For 13 sulfur-doped crystals that contain selenium, the substitution energy and gap between filled and empty levels were computed at the PBEsol level with GPAW 26.7.0. The values are given in the table.

```json
[
  {"crystal": "MgSe2O5", "crystal structure": "Pbcn", "defect": "S-doped, cell of 32 atoms", "substitution energy (eV)": -0.960, "gap between filled and empty levels (eV)": 2.861},
  {"crystal": "PbPSe3", "crystal structure": "P2_1/c", "defect": "S-doped, cell of 40 atoms", "substitution energy (eV)": -0.193, "gap between filled and empty levels (eV)": 1.568},
  {"crystal": "NaInSe2", "crystal structure": "R-3m", "defect": "S-doped, cell of 28 atoms", "substitution energy (eV)": -0.192, "gap between filled and empty levels (eV)": 1.105},
  {"crystal": "Na3AsSe3", "crystal structure": "P2_13", "defect": "S-doped, cell of 28 atoms", "substitution energy (eV)": -0.189, "gap between filled and empty levels (eV)": 1.984},
  {"crystal": "K3SbSe4", "crystal structure": "R3c", "defect": "S-doped, cell of 32 atoms", "substitution energy (eV)": -0.135, "gap between filled and empty levels (eV)": 1.387},
  {"crystal": "Na6ZnSe4", "crystal structure": "P6_3mc", "defect": "S-doped, cell of 44 atoms", "substitution energy (eV)": -0.133, "gap between filled and empty levels (eV)": 1.675},
  {"crystal": "Cd3TeSe2", "crystal structure": "P2_1", "defect": "S-doped, cell of 24 atoms", "substitution energy (eV)": -0.081, "gap between filled and empty levels (eV)": 0.193},
  {"crystal": "Sc2Ge3Te3Se3", "crystal structure": "C2/m", "defect": "S-doped, cell of 33 atoms", "substitution energy (eV)": -0.069, "gap between filled and empty levels (eV)": 0.000},
  {"crystal": "Zn3Cd2Te2Se3", "crystal structure": "R3m", "defect": "S-doped, cell of 30 atoms", "substitution energy (eV)": -0.068, "gap between filled and empty levels (eV)": 0.000},
  {"crystal": "Ca4Te3Se", "crystal structure": "Pm-3m", "defect": "S-doped, cell of 32 atoms", "substitution energy (eV)": -0.010, "gap between filled and empty levels (eV)": 1.484},
  {"crystal": "Ge2SnTe2Se", "crystal structure": "P3m1", "defect": "S-doped, cell of 24 atoms", "substitution energy (eV)": -0.004, "gap between filled and empty levels (eV)": 0.311},
  {"crystal": "Ag2Se", "crystal structure": "P2_12_12_1", "defect": "S-doped, cell of 24 atoms", "substitution energy (eV)": 0.043, "gap between filled and empty levels (eV)": 0.000},
  {"crystal": "SbAs3Te4Se2", "crystal structure": "Pm", "defect": "S-doped, cell of 40 atoms", "substitution energy (eV)": 0.117, "gap between filled and empty levels (eV)": 0.000}
]
```

A larger gap between filled and empty levels was, as a rule, accompanied by a lower substitution energy. Against this tendency, the gap between filled and empty levels of S-doped Na6ZnSe4 (1.675 eV) exceeded that of S-doped NaInSe2 (1.105 eV), while the substitution energy of S-doped Na6ZnSe4, at −0.133 eV, was higher than that of S-doped NaInSe2, at −0.192 eV. S-doped Ca4Te3Se and S-doped Cd3TeSe2 also departed from the trend. Although the gap between filled and empty levels of S-doped Ca4Te3Se (1.484 eV) was larger than that of S-doped Cd3TeSe2 (0.193 eV), the substitution energy of S-doped Ca4Te3Se was higher, at −0.010 eV compared with −0.081 eV. Averaged over the 6 crystals that contain tellurium, the substitution energy was −0.019 eV. The remaining crystals averaged −0.251 eV. The substitution energy ranged from −0.960 eV for S-doped MgSe2O5 to 0.117 eV for S-doped SbAs3Te4Se2. Neutral defects were assumed throughout. Atoms added or removed were exchanged with the pure elements when computing defect energies.